## Crystals of space group R-3c that contain oxygen, with mean nearest-neighbour distance, lattice parameter c and density

Calculated mean nearest-neighbour distance, lattice parameter c and density are tabulated for 8 crystals of space group R-3c that contain oxygen. Calculations were done with MACE-MPA-0+D3(BJ) in MACE 0.3.16. No calculation was needed for the mean atomic mass, which follows directly from the formula.

```
crystal  mean nearest-neighbour distance (Å)  c (Å)  density (g/cm³)  mean atomic mass (u)
MgSiO3                                1.6948  14.61              3.1                    20
K6Br4O                                2.8559  15.81              2.7                    52
MgGeO3                                1.8029  14.42              4.4                    29
Rh2O3                                 2.0412  13.86              7.8                    51
GdAlO3                                1.9733  12.73              7.5                    46
MgCO3                                 1.4586  15.12              3.0                    17
ZnCO3                                 1.4631  15.23              4.3                    25
SrHfO3                                2.1707  14.10              7.6                    63
```

A tendency is seen: as the density rises, the lattice parameter c mostly falls. Compare Rh2O3 (density 7.8 g/cm³, lattice parameter c 13.86 Å) with GdAlO3 (density 7.5 g/cm³, lattice parameter c 12.73 Å). Rh2O3 has the higher density, yet the larger lattice parameter c. Averaged over the 3 crystals that contain magnesium, the density is 3.5 g/cm³. Over the remaining crystals it is 6.0 g/cm³.